Listed are 15 films that contain titanium with their surface energy and mean nearest-neighbour distance, all calculated with PET-MAD-S 1.6 as implemented in UPET 0.3.1.

```json
[
  {"crystal": "HfTiS4(010)", "crystal structure": "Cmmm", "film": "16.8 Å", "surface energy (J/m²)": 0.3, "mean nearest-neighbour distance (Å)": 2.376},
  {"crystal": "TiWO5(100)", "crystal structure": "Pmn2_1", "film": "9.4 Å", "surface energy (J/m²)": 0.8, "mean nearest-neighbour distance (Å)": 1.783},
  {"crystal": "Ti2SiGe(100)", "crystal structure": "C2/m", "film": "6.5 Å", "surface energy (J/m²)": 1.0, "mean nearest-neighbour distance (Å)": 2.616},
  {"crystal": "TiNbCN(110)", "crystal structure": "P4/mmm", "film": "6.5 Å", "surface energy (J/m²)": 1.4, "mean nearest-neighbour distance (Å)": 2.120},
  {"crystal": "HfTi2CN2(010)", "crystal structure": "Immm", "film": "6.6 Å", "surface energy (J/m²)": 1.6, "mean nearest-neighbour distance (Å)": 2.128},
  {"crystal": "TiZn3(111)", "crystal structure": "Cu3Au type", "film": "8.9 Å", "surface energy (J/m²)": 1.6, "mean nearest-neighbour distance (Å)": 2.647},
  {"crystal": "Hf2TiC3(110)", "crystal structure": "I4/mmm", "film": "9.0 Å", "surface energy (J/m²)": 1.8, "mean nearest-neighbour distance (Å)": 2.189},
  {"crystal": "TiNbSi2(100)", "crystal structure": "Immm", "film": "7.1 Å", "surface energy (J/m²)": 1.9, "mean nearest-neighbour distance (Å)": 2.580},
  {"crystal": "TiCu(100)", "crystal structure": "P4/nmm", "film": "7.8 Å", "surface energy (J/m²)": 2.3, "mean nearest-neighbour distance (Å)": 2.560},
  {"crystal": "ZrTiN(100)", "crystal structure": "Pmn2_1", "film": "4.8 Å", "surface energy (J/m²)": 2.5, "mean nearest-neighbour distance (Å)": 2.012},
  {"crystal": "TiMo(100)", "crystal structure": "Cmmm", "film": "7.9 Å", "surface energy (J/m²)": 2.7, "mean nearest-neighbour distance (Å)": 2.598},
  {"crystal": "HfTi2N3(10-10)", "crystal structure": "P-3m1", "film": "10.6 Å", "surface energy (J/m²)": 2.8, "mean nearest-neighbour distance (Å)": 2.054},
  {"crystal": "TiNbB2(100)", "crystal structure": "Pmn2_1", "film": "7.7 Å", "surface energy (J/m²)": 3.4, "mean nearest-neighbour distance (Å)": 2.045},
  {"crystal": "Ti3CN2(10-10)", "crystal structure": "P-3m1", "film": "7.9 Å", "surface energy (J/m²)": 3.4, "mean nearest-neighbour distance (Å)": 1.984},
  {"crystal": "Hf4TiC5(100)", "crystal structure": "C2/m", "film": "18.6 Å", "surface energy (J/m²)": 4.2, "mean nearest-neighbour distance (Å)": 2.205}
]
```

Hf4TiC5(100) has the highest surface energy in the table (4.2 J/m²), and HfTiS4(010) has the lowest surface energy (0.3 J/m²). The surface energy and the mean nearest-neighbour distance show no clear relation in this table.